**Survey of surface energy, mean nearest-neighbour distance and density of states near the Fermi level across films that contain tellurium**

The table lists 6 films that contain tellurium with their surface energy, mean nearest-neighbour distance and density of states near the Fermi level. All values were calculated with PBE in VASP 6.6.1.

| crystal | crystal structure | film | surface energy (J/m²) | mean nearest-neighbour distance (Å) | DOS within 0.2 eV of the Fermi level (states/eV per atom) |
|---|---|---|---|---|---|
| LaTe(001) | rock salt | 16.2 Å | 0.35 | 3.19 | 0.661 |
| MnTe(10-10) | NiAs type | 14.6 Å | 0.41 | 2.82 | 0.619 |
| PdTe(11-20) | NiAs type | 6.3 Å | 0.44 | 2.70 | 0.463 |
| NiPtTe2(10-10) | P-3m1 | 3.6 Å | 0.32 | 2.67 | 0.490 |
| Pt3Te4(10-11) | R-3m | 6.9 Å | 0.58 | 2.62 | 0.434 |
| TeS3(111) | Im-3m | 6.4 Å | 0.05 | 2.37 | 0.810 |

Of all entries, TeS3(111) has the highest density of states near the Fermi level (0.810 states/eV per atom). At the other end stands Pt3Te4(10-11), with 0.434 states/eV per atom. The density of states near the Fermi level and the surface energy tend to move in opposite directions. Where the density of states near the Fermi level is higher, the surface energy is mostly lower. LaTe(001) is an exception. Its density of states near the Fermi level is higher than that of NiPtTe2(10-10) (0.661 states/eV per atom against 0.490 states/eV per atom). Yet its surface energy, 0.35 J/m², is higher than that of NiPtTe2(10-10), 0.32 J/m².